For 9 crystals that contain sulfur, the density and mean nearest-neighbour distance were computed with PBEsol, using CP2K. The results are given in the table. The mean atomic mass is included for reference. It is fixed by the formula, not computed.

```json
[
  {"crystal": "Pb2TeS", "structure": "R-3m", "density (g/cm³)": 7.785, "mean nearest-neighbour distance (Å)": 3.0779, "mean atomic mass (u)": 143.5},
  {"crystal": "ZnAu2SiSe2S2", "structure": "C2", "density (g/cm³)": 6.761, "mean nearest-neighbour distance (Å)": 2.2966, "mean atomic mass (u)": 88.7},
  {"crystal": "SnS", "structure": "rock salt", "density (g/cm³)": 5.068, "mean nearest-neighbour distance (Å)": 2.9123, "mean atomic mass (u)": 75.4},
  {"crystal": "Zn4Se3S", "structure": "P3m1", "density (g/cm³)": 5.021, "mean nearest-neighbour distance (Å)": 2.4041, "mean atomic mass (u)": 66.3},
  {"crystal": "GaInS3", "structure": "I4/mcm", "density (g/cm³)": 4.682, "mean nearest-neighbour distance (Å)": 2.4555, "mean atomic mass (u)": 56.1},
  {"crystal": "GeS", "structure": "rock salt", "density (g/cm³)": 4.456, "mean nearest-neighbour distance (Å)": 2.6919, "mean atomic mass (u)": 52.3},
  {"crystal": "Li2ZnSnS4", "structure": "Pc", "density (g/cm³)": 3.159, "mean nearest-neighbour distance (Å)": 2.3645, "mean atomic mass (u)": 40.8},
  {"crystal": "TiS", "structure": "NiAs type", "density (g/cm³)": 4.628, "mean nearest-neighbour distance (Å)": 2.4512, "mean atomic mass (u)": 40.0},
  {"crystal": "Y2Ti2S2O5", "structure": "I4/mmm", "density (g/cm³)": 4.321, "mean nearest-neighbour distance (Å)": 2.1437, "mean atomic mass (u)": 38.0}
]
```

Looking at the density column, the largest value is 7.785 g/cm³ for Pb2TeS and the smallest is 3.159 g/cm³ for Li2ZnSnS4. Crystals with a higher mean atomic mass mostly have a higher density as well, though this is a tendency and not a strict rule. GeS and TiS go against this trend. GeS has the higher mean atomic mass of the two (52.3 u against 40.0 u), yet its density (4.456 g/cm³) is lower than that of TiS (4.628 g/cm³). The heavier atoms of GeS would by themselves raise its density. What makes GeS less dense than TiS is the space each atom occupies: 19.51 Å³ in GeS, against 14.34 Å³ in TiS.